### Computed substitution energy and change in volume per atom for a set of point defects in crystals that contain bismuth

We begin with a table of 10 point defects in crystals that contain bismuth. It shows the substitution energy and change in volume per atom of each crystal, calculated in VASP with PBEsol.

\begin{tabular}{lrrrr}
\hline
crystal & crystal structure & defect & substitution energy (eV) & change in volume (\%) \\
\hline
SrBi2O6 & P-31m & Cl-doped, cell of 27 atoms & 0.8 & 4.500 \\
GaBi & zinc blende & In-doped, cell of 32 atoms & 0.1 & 1.194 \\
GdBi2IO4 & P4/mmm & Cd-doped, cell of 32 atoms & 7.9 & -0.006 \\
In2Au3Pd6Bi & I4/mmm & Mg-doped, cell of 24 atoms & -1.0 & -0.067 \\
ScGaBi2O6 & R3 & Ge-doped, cell of 40 atoms & 1.2 & -0.344 \\
GdYPt2Bi2 & R3m & Zr-doped, cell of 24 atoms & 1.0 & -0.528 \\
LuNiBi & I-4m2 & Si-doped, −1\% biaxial strain in the (001) plane, cell of 24 atoms & 0.1 & -0.971 \\
Tl2BiSb & P4/mmm & S-doped, cell of 32 atoms & 0.2 & -1.697 \\
AgBiTe2 & R-3m & P-doped, cell of 28 atoms & 0.9 & -2.095 \\
LaBiO3 & R3c & Ge-doped, cell of 30 atoms & 0.9 & -2.971 \\
\hline
\end{tabular}

Knowing the substitution energy of a crystal in this table does not allow a reliable guess at its change in volume per atom. If we separate the 4 crystals that contain oxygen from the rest, we find an average substitution energy of 2.7 eV for this group and 0.2 eV for the remaining crystals.